## Calculated maximum gap near the Fermi level, defect formation energy, outward shift of the neighbours and maximum shift of a host atom for oxygen vacancies

Below are 14 oxygen vacancies with their maximum gap near the Fermi level, defect formation energy, outward shift of the neighbours and maximum shift of a host atom. All values were calculated with PBE using the unnamed code.

| crystal | crystal structure | defect | max. gap near the Fermi level (eV) | defect formation energy (eV) | mean outward shift of neighbours (Å) | max. shift of a host atom (Å) |
|---|---|---|---|---|---|---|
| TiSi2O6 | C2 | O vacancy (site 3 of 3), cell of 35 atoms | 2.646 | 5.5 | -0.28 | 0.4 |
| SiO2 | C2 | O vacancy (site 8 of 8), cell of 23 atoms | 4.629 | 5.5 | -0.15 | 0.3 |
| LaCuO2 | R-3m | O vacancy, cell of 31 atoms | 1.450 | 5.1 | -0.27 | 0.3 |
| SiGeO4 | P2_1/c | O vacancy (next to 1 Ge and 2 Si), cell of 35 atoms | 2.531 | 4.8 | -0.02 | 0.3 |
| ZnSiO3 | C2/m | O vacancy (2-fold site), cell of 29 atoms | 2.695 | 5.8 | -0.07 | 0.1 |
| ScInSiGeO7 | P1 | O vacancy (site 6 of 7), cell of 32 atoms | 2.107 | 5.1 | -0.08 | 0.6 |
| Ti3GeO8 | P2/m | O vacancy (site 4 of 4), cell of 47 atoms | 1.854 | 4.3 | 0.27 | 0.3 |
| CaGa4O7 | C2/c | O vacancy (site 3 of 4), cell of 23 atoms | 2.478 | 4.1 | -0.21 | 0.3 |
| AlGaIn2O6 | P-6m2 | O vacancy (next to 1 Ga and 3 In), cell of 39 atoms | 0.720 | 4.1 | 0.00 | 0.2 |
| Mg2ZnCdO4 | Cm | O vacancy (site 2 of 8), cell of 31 atoms | 1.045 | 3.7 | -0.03 | 0.5 |
| Li2TaNbO6 | R3 | O vacancy (site 2 of 2), cell of 39 atoms | 3.002 | 6.1 | 0.06 | 0.1 |
| HfSiO4 | I4_1/amd | O vacancy, cell of 35 atoms | 3.104 | 5.6 | -0.22 | 0.2 |
| Y2Si2O7 | C2/m | O vacancy (site 2 of 3), cell of 32 atoms | 4.168 | 5.6 | -0.30 | 0.3 |
| WMoO6 | P4mm | O vacancy (next to 1 Mo), cell of 31 atoms | 0.389 | 2.9 | 0.53 | 0.5 |

Values of defect formation energy range from 2.9 eV for the O vacancy in WMoO6 to 6.1 eV for the O vacancy in Li2TaNbO6. The defect formation energy and the maximum gap near the Fermi level broadly move together: crystals with a higher defect formation energy generally have a larger maximum gap near the Fermi level.

For the O vacancy in ZnSiO3 and the O vacancy in SiO2 the order is different: the O vacancy in ZnSiO3 has the higher defect formation energy (5.8 eV versus 5.5 eV), while its maximum gap near the Fermi level (2.695 eV) is smaller than that of the O vacancy in SiO2 (4.629 eV). The 7 crystals that contain silicon have a mean defect formation energy of 5.4 eV, against 4.3 eV for the others. Only neutral defects are considered, with atoms exchanged with the pure elements.